## Calculated minimum direct gaps of crystals of two elements

The table below lists the minimum direct gaps I have calculated so far for 7 crystals of two elements, using v2-sregTM in VASP. All structures were relaxed beforehand with HSE06+D3, and I kept them fixed for the calculations reported here. I list the mean atomic mass for reference. It comes from the chemical formula, not from the calculations.

```
crystal  structure  mean atomic mass (u)  minimum direct gap (eV)
HgSe          Pnma                 139.8                      1.7
HgO           Pnma                 108.3                      1.8
MoS2           R3m                  53.4                      1.8
HgS           Pnma                 116.3                      2.3
Se2C        rutile                  56.7                      2.5
CS2         rutile                  25.4                      3.2
CO2         rutile                  14.7                      7.0
```

On the whole, a lower mean atomic mass is mostly found in the crystals whose minimum direct gap is larger. The trend does not hold for HgS and MoS2. Although the minimum direct gap of HgS is larger (2.3 eV compared with 1.8 eV), its mean atomic mass of 116.3 u is higher than the 53.4 u of MoS2. Replacing one element by the members below it in its group moves the minimum direct gap up at some steps and down at others: HgO 1.8 eV, HgS 2.3 eV, HgSe 1.7 eV. The 3 crystals that contain carbon have a mean minimum direct gap of 4.2 eV, while the others average 1.9 eV.